We report the maximum shift of a host atom and defect formation energy of 18 point defects in crystals that contain selenium. All values were computed with LDA in CP2K 2026.2.

```
crystal,crystal structure,defect,max. shift of a host atom (Å),defect formation energy (eV)
GeSn2Se5S,Cm,"Se interstitial, cell of 37 atoms",1.978,0.67
Ga4TeSeS2,P3m1,"Ga-on-Te antisite, cell of 32 atoms",0.320,1.76
Sn4Se3S5,P3m1,"Sn-on-Se antisite (site 3 of 3), cell of 36 atoms",0.633,1.15
Sc2ZrAs2Se2,Pmmm,"Se vacancy (next to 2 Sc and 2 Zr), cell of 27 atoms",0.163,2.92
BiSbTeSe2,–,"Se vacancy (next to 1 Bi and 2 Sb), sheet, cell of 19 atoms",0.130,1.31
TiSe2,CdI2 type,"Se vacancy, cell of 26 atoms",0.279,0.54
Ga3InSe4,P3m1,"Ga-on-Se antisite (site 3 of 4), cell of 32 atoms",0.117,2.77
In4TeSe2S,P3m1,"Te-on-Se antisite (site 1 of 2), cell of 32 atoms",0.068,0.42
CdHgTeSe,Pmm2,"Te-on-Hg antisite, cell of 32 atoms",0.484,1.92
Pb2SeS,R-3m,"Pb-on-Se antisite, cell of 28 atoms",0.093,2.63
In2Cu2SeS3,C2,"S vacancy (site 1 of 2), cell of 31 atoms",0.596,2.32
ZrTiSe2S2,P-3m1,"S vacancy, cell of 23 atoms",0.253,2.88
Ge2SnTe2Se,P3m1,"Te-on-Ge antisite (next to 6 Te), cell of 24 atoms",0.210,1.34
Bi3TeSe2,P3m1,"Se-on-Bi antisite (site 6 of 6), cell of 36 atoms",0.094,1.83
ZnHgSe2,R3m,"Zn vacancy, cell of 27 atoms",0.306,2.62
Al2GaInSe6,R3,"H interstitial, cell of 31 atoms",0.458,0.88
Cd3Hg3Te4Se2,Cm,"Te vacancy (next to 3 Cd and 1 Hg), cell of 23 atoms",1.591,2.01
ZrSnSe2S2,P3m1,"Zr-on-Sn antisite, cell of 24 atoms",0.130,-2.94
```

Knowing the maximum shift of a host atom of a crystal here does not indicate its defect formation energy in any clear way. Among these crystals, the maximum shift of a host atom is largest for the Se interstitial in GeSn2Se5S (1.978 Å). It is smallest for the Te-on-Se antisite in In4TeSe2S (0.068 Å). Each defect is neutral. Its energy is computed for atoms exchanged with the pure elements.